### Computed band gap, density and mean nearest-neighbour distance for crystals that contain barium

The table lists the band gap, density and mean nearest-neighbour distance of 13 crystals that contain barium, calculated with PBEsol in Quantum ESPRESSO 7.5.

| crystal | structure | band gap (eV) | density (g/cm³) | mean nearest-neighbour distance (Å) |
|---|---|---|---|---|
| BaCaRu2O6 | P4/mmm | 0.00 | 6.527 | 2.110 |
| BaTa2Bi2O9 | I4/mmm | 2.16 | 9.304 | 2.109 |
| BaCdSb2 | I4/mmm | 0.00 | 6.679 | 3.136 |
| Ba3AgN | P6_3/mmc | 0.00 | 5.400 | 2.879 |
| Ba2CdN2 | I4/mmm | 0.31 | 5.880 | 2.259 |
| BaY2Zr | P-6m2 | 0.00 | 5.322 | 3.326 |
| Ba2LaCu3O7 | Pmmm | 0.00 | 6.758 | 2.095 |
| Ba2YInSe5 | Cmc2_1 | 1.06 | 5.563 | 2.797 |
| BaSrScBiO6 | R3 | 1.92 | 6.730 | 2.191 |
| BaPbO3 | P6_3/mmc | 1.12 | 7.551 | 2.346 |
| Ba2Si3Ge | Imm2 | 0.00 | 4.726 | 2.677 |
| Ba2ZrO4 | I4/mmm | 3.03 | 6.117 | 2.245 |
| Ba10As5Br4Cl | R-3m | 1.02 | 4.733 | 3.273 |

A higher density tends to go with a smaller mean nearest-neighbour distance in this table. The tendency does not hold between BaPbO3 and BaCaRu2O6: the density is 7.551 g/cm³ for BaPbO3 and 6.527 g/cm³ for BaCaRu2O6, but the mean nearest-neighbour distance is 2.346 Å for BaPbO3 and 2.110 Å for BaCaRu2O6, so BaPbO3 has the larger mean nearest-neighbour distance. Likewise, BaCdSb2 reaches a higher density than Ba2CdN2, 6.679 g/cm³ compared with 5.880 g/cm³, while its mean nearest-neighbour distance is larger, with 3.136 Å for BaCdSb2 and 2.259 Å for Ba2CdN2. The density hardly separates BaCdSb2 (6.679 g/cm³) from Ba2LaCu3O7 (6.758 g/cm³), while the mean nearest-neighbour distance does: 3.136 Å against 2.095 Å. The density ranges from 4.726 g/cm³ for Ba2Si3Ge to 9.304 g/cm³ for BaTa2Bi2O9.